**Computed density of states near the Fermi level and distance to the site's neighbours for point defects in crystals that contain nitrogen**

Here we look at 10 point defects in crystals that contain nitrogen. For each one, the density of states near the Fermi level and distance to the site's neighbours were computed with LDA, using SIESTA 5.4.2, and the results are collected in the table.

| crystal | crystal structure | defect | DOS within 0.4 eV of the Fermi level (states/eV per atom) | mean distance to neighbours (Å) |
|---|---|---|---|---|
| Ta2NbN3 | P-62c | 8.33% V | 0.13 | 2.1113 |
| HfTi5N6 | P2/m | 10% W | 0.38 | 2.1252 |
| Zr2AlN | P6_3/mmc | 25% O | 0.41 | 2.2751 |
| Zr2N | rutile | 12.5% O | 0.52 | 2.2547 |
| Ti3Nb2N5 | I4/mmm | 20% P | 0.44 | 2.4841 |
| ZrTi3Nb2N6 | P4/mmm | 16.7% C | 0.38 | 2.1367 |
| VMo3N4 | P-3m1 | 25% F, −1% biaxial strain in the (0001) plane | 0.50 | 2.5015 |
| Hf2Ti3N5 | Immm | 20% Se | 0.51 | 2.6766 |
| TiN | rock salt | 12.5% Pd | 0.55 | 2.2205 |
| TaNb4N5 | Amm2 | 10% C | 0.26 | 2.2089 |

For density of states near the Fermi level, the table runs from 0.13 states/eV per atom for Ta2NbN3 with 8.33% V up to 0.55 states/eV per atom for TiN with 12.5% Pd. Sort the rows by distance to the site's neighbours and the density of states near the Fermi level mostly climbs along with it, so a larger distance to the site's neighbours usually means a higher density of states near the Fermi level. Ti3Nb2N5 with 20% P and TiN with 12.5% Pd run against this tendency. Ti3Nb2N5 with 20% P has the larger distance to the site's neighbours of the two (2.4841 Å and 2.2205 Å), while its density of states near the Fermi level is lower (0.44 states/eV per atom and 0.55 states/eV per atom). A close match in distance to the site's neighbours does not mean a close match in density of states near the Fermi level. With 2.1113 Å and 2.1252 Å, Ta2NbN3 with 8.33% V and HfTi5N6 with 10% W are nearly equal in distance to the site's neighbours, yet their density of states near the Fermi level is 0.13 states/eV per atom and 0.38 states/eV per atom.